## Calculated effective electron mass and band gap for crystals that contain lutetium

The unnamed code was used to calculate the effective electron mass and band gap of 11 crystals that contain lutetium with r2SCAN+D3(BJ), and the results were entered in the table. Unlike the other columns, the mean atomic mass was derived from the formula rather than calculated.

| crystal | mean atomic mass (u) | electron mass (mₑ) | band gap (eV) |
|---|---|---|---|
| LaLuAl2O6 (P-3m1) | 46.38 | 0.40 | 4.0 |
| Lu2Si2O7 (P2_1/m) | 47.10 | 0.45 | 5.7 |
| LuGaO3 (Imm2) | 58.54 | 0.34 | 4.0 |
| LuYIn2O6 (Imm2) | 58.95 | 0.38 | 2.7 |
| LuInCu2O4 (P-3m1) | 60.11 | 0.51 | 1.0 |
| LuSbO4 (I4_1/a) | 60.12 | 0.37 | 3.1 |
| LaLuO3 (P-6m2) | 72.38 | 0.53 | 2.2 |
| LuBiO4 (I4_1/a) | 74.66 | 0.30 | 1.2 |
| BaLuIO2 (Cmcm) | 94.24 | 0.40 | 3.3 |
| Lu4TeSeC2 (R3m) | 116.31 | 0.39 | 0.3 |
| Lu2GeTe (I-42d) | 137.54 | 0.85 | 0.6 |

Between the band gap and the effective electron mass, the table revealed no consistent tendency. No crystal in the table exceeded Lu2GeTe in effective electron mass, which came to 0.85 mₑ, and none fell below LuBiO4, at 0.30 mₑ.